I computed Poisson's ratio and Debye temperature for 19 crystals that contain nickel with MACE-MPA-0, using MACE 0.3.16. The results are in the table.

| crystal | Poisson's ratio | elastic Debye temperature (K) |
|---|---|---|
| MgNiO2 (P-3m1) | 0.241 | 716.9 |
| Fe3CoNi8 (Pmmm) | 0.288 | 510.2 |
| Al6Ni3Ag (P-3m1) | 0.266 | 504.5 |
| FeNi2Rh (Pmm2) | 0.296 | 464.9 |
| Ni6Si2Ge (P-62m) | 0.327 | 462.1 |
| MnFeNi5Pt (Immm) | 0.292 | 446.0 |
| InFeNiO4 (R3m) | 0.340 | 431.1 |
| Fe5Ni4 (I4/mmm) | 0.341 | 396.1 |
| NiPdIr2Si4 (Pm) | 0.309 | 383.9 |
| NiCu6 (C2/m) | 0.334 | 354.4 |
| CrNiPdPt (P2/m) | 0.309 | 340.6 |
| NiMo3 (Cu3Au type) | 0.392 | 337.9 |
| Ni3PtSiGe3 (Pm) | 0.324 | 332.8 |
| Nb2Ni (I4/mcm) | 0.386 | 318.3 |
| In2Ni3Sn (P6/mmm) | 0.292 | 316.4 |
| NiPd3Si8 (Pmmm) | 0.433 | 256.6 |
| NiPdGe2 (P4mm) | 0.390 | 233.1 |
| Ni4Te3Se (P-6m2) | 0.379 | 231.3 |
| Ni3Ag3Sn2 (P-4m2) | 0.397 | 213.8 |

The Debye temperature and the Poisson's ratio tend to move in opposite directions here. One exception: InFeNiO4 has a higher Debye temperature than In2Ni3Sn, 431.1 K against 316.4 K, but its Poisson's ratio is higher, 0.340 against 0.292.

Not all of these crystals are known to be makeable. Some are only hypothetical, and calculations like these do not settle the question.